We calculated the minimum direct gaps of 8 crystals that contain lead using PBE as implemented in FLEUR, and the results are collected in the following table. The geometries were taken from earlier relaxations performed with PBEsol. The mean atomic mass given in the table follows from the composition alone and does not depend on the calculations.

```
crystal     structure  mean atomic mass (u)  minimum direct gap (eV)
MgHfTiPbO6      F-43m                 55.39                     1.78
Sr2ZrPbO6      P4/mmm                 56.97                     1.33
HfTi2Pb3O9       Cmmm                 69.32                     2.15
BePbSeS           R3m                 81.81                     1.99
HgPb3S4          R-3m                118.80                     0.57
Pb4SeS3         Pm-3m                125.49                     0.23
Pb3TeSeS         P3m1                143.37                     0.44
SnPbTe2        P4/nmm                145.28                     0.27
```

The minimum direct gap ranges from 0.23 eV for Pb4SeS3 to 2.15 eV for HfTi2Pb3O9. A lower mean atomic mass is mostly found in crystals whose minimum direct gap is larger. Not all pairs follow the trend. For HfTi2Pb3O9, the minimum direct gap is larger than for MgHfTiPbO6 (2.15 eV against 1.78 eV), while the mean atomic mass of HfTi2Pb3O9 (69.32 u) is higher than that of MgHfTiPbO6 (55.39 u).